## Point defects in crystals that contain selenium: calculated maximum shift of a host atom and outward shift of the neighbours

This entry collects maximum shift of a host atom and outward shift of the neighbours for 7 point defects in crystals that contain selenium. The values come from r2SCAN calculations carried out in the unnamed code.

```
crystal       crystal structure                                                    defect  max. shift of a host atom (Å)  mean outward shift of neighbours (Å)
Mg2Cd2Te3Se                Pmmm                       Cd-on-Mg antisite, cell of 32 atoms                           0.07                                   0.0
MoTeSe                        –  Te-on-Se antisite (site 1 of 2), sheet, cell of 36 atoms                           0.07                                   0.0
Sn3PbSe4                  Pm-3m                       Se-on-Pb antisite, cell of 32 atoms                           0.03                                   0.0
Pb4TeSe3                   Cmmm                Se vacancy (site 2 of 2), cell of 31 atoms                           0.18                                   0.0
Mg2Cd3Te3Se2                 Cm      Mg vacancy (next to 3 Se and 1 Te), cell of 29 atoms                           0.24                                  -0.1
Zn2Cd3Se2S3                 R3m                Cd vacancy (site 1 of 3), cell of 29 atoms                           0.13                                  -0.1
MgCd5Se6                   P3m1                Se vacancy (site 3 of 6), cell of 47 atoms                           0.82                                  -0.3
```

The Se vacancy in MgCd5Se6 has the largest maximum shift of a host atom in the table, at 0.82 Å, while the Se-on-Pb antisite in Sn3PbSe4 has the smallest, at 0.03 Å. As a rule, though not always, a larger maximum shift of a host atom comes with a smaller outward shift of the neighbours. The Se vacancy in Pb4TeSe3 and the Cd vacancy in Zn2Cd3Se2S3 run against this trend. The maximum shift of a host atom of the Se vacancy in Pb4TeSe3 is larger (0.18 Å versus 0.13 Å), while its outward shift of the neighbours is larger (0.0 Å versus -0.1 Å). Splitting the table, the 3 crystals that contain magnesium give a mean maximum shift of a host atom of 0.38 Å, while the others give 0.10 Å.